**Tabulated work function and density of states near the Fermi level for films that contain silicon**

The following table gives the calculated work function and density of states near the Fermi level of 8 films that contain silicon. The calculations were carried out with LDA in PySCF 2.15.1. The structures used here had previously been relaxed with PBEsol.

```
crystal          crystal structure                   film  work function (eV)  DOS within 0.2 eV of the Fermi level (states/eV per atom)
Re2Si(101)                  I4/mmm                 11.1 Å                 4.9                                                      0.698
WSi2(110)                        –  9 Å, W at the surface                 5.0                                                      0.455
BaSi2(11-20)                 P-3m1                  4.0 Å                 3.6                                                      0.441
SiSn3(110)                   I-42d                  8.4 Å                 4.6                                                      0.426
La2HgSi2Pb(010)               Imm2                  9.1 Å                 3.4                                                      0.401
LaIrSi3(100)                  I4mm                  6.4 Å                 4.4                                                      0.386
PdPtSi(010)                   Amm2                  9.3 Å                 5.1                                                      0.275
SiGe2Pb(11-20)                 R3m                 10.4 Å                 4.7                                                      0.269
```

For these crystals, knowledge of the work function gives no clear indication of the density of states near the Fermi level. Among the crystals listed, PdPtSi(010) has the largest work function, at 5.1 eV, whereas the smallest work function, 3.4 eV, belongs to La2HgSi2Pb(010).